**Calculated formation energy and volume per atom of crystals of space group I222**

The table lists the formation energy and volume per atom of 8 crystals of space group I222, calculated with PET-OMat-S in UPET 0.3.1. The mean atomic mass requires no calculation beyond the formula, so it is not a computed result.

```
crystal     formation energy (eV/atom)  volume per atom (Å³)  mean atomic mass (u)
ZnHg5Te6                         -0.12                  31.8                   153
BaHg2SnSe4                       -0.69                  30.9                   122
BaAg2SnSe4                       -0.74                  29.5                    98
InTlS2                           -0.34                  27.0                    96
Ba4MgZnAs4                       -0.98                  32.1                    94
AlGaIn2Se4                       -0.35                  26.4                    80
Al2GaInSe4                       -0.47                  25.3                    69
K4CrCuS4                         -0.90                  26.4                    40
```

Crystals with a larger volume per atom tend to have a higher mean atomic mass as well. The trend does not hold everywhere. Compared with BaHg2SnSe4, Ba4MgZnAs4 has a larger volume per atom (32.1 Å³ against 30.9 Å³), but its mean atomic mass is lower (94 u against 122 u).

Taking the 3 crystals that contain indium as a group, their mean volume per atom is 26.2 Å³. The remaining crystals average 30.1 Å³. Among these crystals, the volume per atom is largest for Ba4MgZnAs4 and smallest for Al2GaInSe4, at 32.1 Å³ and 25.3 Å³ respectively.